Crystals of three elements: mean nearest-neighbour distance, maximum zone-centre phonon frequency without LO shift, density and minimum optical phonon frequency

Below are 12 crystals of three elements. Their mean nearest-neighbour distance, maximum zone-centre phonon frequency without LO shift, density and minimum optical phonon frequency were calculated using SevenNet-l3i5 as implemented in SevenNet.

| crystal | structure | mean nearest-neighbour distance (Å) | max. phonon at Γ, no LO shift (cm⁻¹) | density (g/cm³) | min. optical phonon at Γ (cm⁻¹) |
|---|---|---|---|---|---|
| Pb2SeS | Pmmn | 3.0197 | 171 | 7.6 | -26.0 |
| MnCoSe | half-Heusler | 2.4371 | 200 | 7.2 | 115.6 |
| Zn4TeSe3 | P3m1 | 2.5105 | 207 | 5.2 | 32.2 |
| NiCu4Ag | Pm | 2.5190 | 253 | 9.1 | 49.6 |
| K4ZnP2 | R-3m | 2.8448 | 345 | 1.9 | 53.5 |
| Sc6AlN7 | C2/m | 2.1832 | 667 | 4.2 | -133.6 |
| GaAs3N4 | P3m1 | 1.9584 | 667 | 4.7 | -34.8 |
| Zr3GeO8 | P4/mmm | 2.1895 | 669 | 6.0 | -255.7 |
| Al3InO6 | R-3 | 1.9049 | 703 | 4.7 | 124.8 |
| Si4GeC5 | I-4 | 1.9070 | 750 | 3.7 | 240.7 |
| Si7GeC8 | P3m1 | 1.9022 | 907 | 3.5 | 81.7 |
| NbBO4 | I4_1/amd | 1.5811 | 919 | 5.0 | 141.9 |

- Crystals with a larger mean nearest-neighbour distance tend to have a lower maximum zone-centre phonon frequency without LO shift.
- The tendency does not hold for K4ZnP2 against MnCoSe: the mean nearest-neighbour distance is larger for K4ZnP2 (2.8448 Å against 2.4371 Å), whereas its maximum zone-centre phonon frequency without LO shift is higher (345 cm⁻¹ against 200 cm⁻¹).
- Pb2SeS has the largest mean nearest-neighbour distance in the table (3.0197 Å), and NbBO4 the smallest mean nearest-neighbour distance (1.5811 Å).

In the table of phonon frequencies, a negative value stands for an imaginary frequency, which means the structure is not stable in this form.